**Mean nearest-neighbour distance and formation energy of crystals of space group Cmcm**

For this exercise we computed the mean nearest-neighbour distance and formation energy of 11 crystals of space group Cmcm with PBEsol, using VASP 6.6.1, and collected the results in the following table. Unlike the other columns, the mean atomic mass was not calculated but simply follows from the formula of each crystal.

| crystal | mean nearest-neighbour distance (Å) | mean atomic mass (u) | formation energy (eV/atom) |
|---|---|---|---|
| Al2Co | 2.48 | 38 | -0.375 |
| Cu3Ag3Pt | 2.62 | 101 | -0.017 |
| NbSi | 2.49 | 60 | -0.648 |
| SiO2 | 1.61 | 20 | -2.875 |
| V3N5 | 1.84 | 28 | -0.682 |
| AlPtRu | 2.63 | 108 | -0.455 |
| ZrAl2O5 | 1.89 | 28 | -3.204 |
| Y3ReO8 | 2.03 | 48 | -2.926 |
| Sn2Pb3O7 | 2.17 | 81 | -1.408 |
| Li4PbO4 | 1.96 | 33 | -1.668 |
| SrLi2TaNbO7 | 2.03 | 41 | -2.842 |

If you plot the mean nearest-neighbour distance against the formation energy, most points follow a rising trend, so a higher formation energy usually means a larger mean nearest-neighbour distance. You can see an exception in V3N5 and Y3ReO8: V3N5 has the higher formation energy of the two, -0.682 eV/atom compared with -2.926 eV/atom, and still its mean nearest-neighbour distance (1.84 Å) is smaller than that of Y3ReO8 (2.03 Å). SiO2 and SrLi2TaNbO7 have nearly equal formation energies, -2.875 eV/atom and -2.842 eV/atom, yet quite different mean nearest-neighbour distances, 1.61 Å and 2.03 Å. The formation energy is highest for Cu3Ag3Pt, at -0.017 eV/atom, and lowest for ZrAl2O5, at -3.204 eV/atom.